## Work function, mean nearest-neighbour distance and surface energy of films with (100) faces

The values of work function, mean nearest-neighbour distance and surface energy in this table are calculated, not measured. They come from PBE runs in VASP 6.6.1 for 13 films with (100) faces.

```
crystal	crystal structure	film	work function (eV)	mean nearest-neighbour distance (Å)	surface energy (J/m²)
SnSb(100)	I-4m2	12.1 Å	4.168	3.0391	0.28
InAg(100)	C2/m	12.0 Å	4.097	2.9661	0.43
In2Au(100)	P4/nmm	8.9 Å	4.149	2.9340	0.45
Ag(100)	C2/m	8.8 Å	4.169	2.8608	0.89
MgW(100)	Cmmm	8.4 Å	3.605	2.6969	1.83
RuSb2(100)	Pnnm	15.0 Å	4.539	2.6129	1.60
Al6Cu(100)	C2/m	4.4 Å	4.322	2.5966	0.99
TaAs(100)	I4_1md	6.9 Å	4.770	2.5756	2.16
TaW(100)	P2/m	3.8 Å	3.988	2.5400	3.08
BaNi2As2(100)	I4/mmm	6.2 Å	3.408	2.5264	0.75
TiSi2(100)	Fddd	6.0 Å	3.986	2.4915	2.11
TaNbP2(100)	Imm2	6.6 Å	4.141	2.4818	2.39
ZrHf5N6(100)	C2/m	4.8 Å	3.710	2.1683	2.85
```

Where the surface energy is higher, the mean nearest-neighbour distance is mostly smaller. MgW(100) and BaNi2As2(100) do not fit the tendency. The surface energy is 1.83 J/m² for MgW(100) and 0.75 J/m² for BaNi2As2(100). The mean nearest-neighbour distance is 2.6969 Å for MgW(100) and 2.5264 Å for BaNi2As2(100), so the mean nearest-neighbour distance of MgW(100) is larger. The mean nearest-neighbour distance is largest for SnSb(100), with 3.0391 Å. It is smallest for ZrHf5N6(100), with 2.1683 Å.